Each row gives one of 10 films with (110) faces. The columns hold the ionisation energy, electron affinity and minimum direct gap, as calculated with HSE06+D3(BJ) in VASP. Structures were relaxed beforehand with r2SCAN.

| crystal | crystal structure | film | ionisation energy (eV) | electron affinity (eV) | minimum direct gap (eV) |
|---|---|---|---|---|---|
| InAs(110) | zinc blende | 12.9 Å | 5.231 | 4.03 | 1.2 |
| MgO(110) | zinc blende | 21.2 Å | 6.657 | 2.14 | 4.7 |
| BeSnAs2(110) | I-42d | 15.8 Å | 5.277 | 4.32 | 1.3 |
| CdO(110) | zinc blende | 5.4 Å | 6.352 | 4.43 | 1.9 |
| Ca2AuN(110) | Cmcm | 10.3 Å | 2.670 | 2.41 | 0.4 |
| Li2ClF(110) | P4/mmm | 11.8 Å | 8.534 | 0.99 | 7.7 |
| CdGeAs2(110) | I-42d | 6.3 Å | 5.541 | 4.50 | 1.1 |
| RbKIBr(110) | P4/mmm | 6.9 Å | 6.524 | 1.44 | 5.1 |
| CdSnAs2(110) | I-42d | 6.5 Å | 5.371 | 4.49 | 1.1 |
| LiGe2N3(110) | Cmc2_1 | 9.6 Å | 6.485 | 2.70 | 3.9 |

In this table, the electron affinity tends to be smaller where the minimum direct gap is larger. CdO(110) has a larger minimum direct gap than Ca2AuN(110), at 1.9 eV against 0.4 eV. Yet its electron affinity is larger, at 4.43 eV against 2.41 eV. The electron affinity is largest for CdGeAs2(110), with 4.50 eV. It is smallest for Li2ClF(110), with 0.99 eV.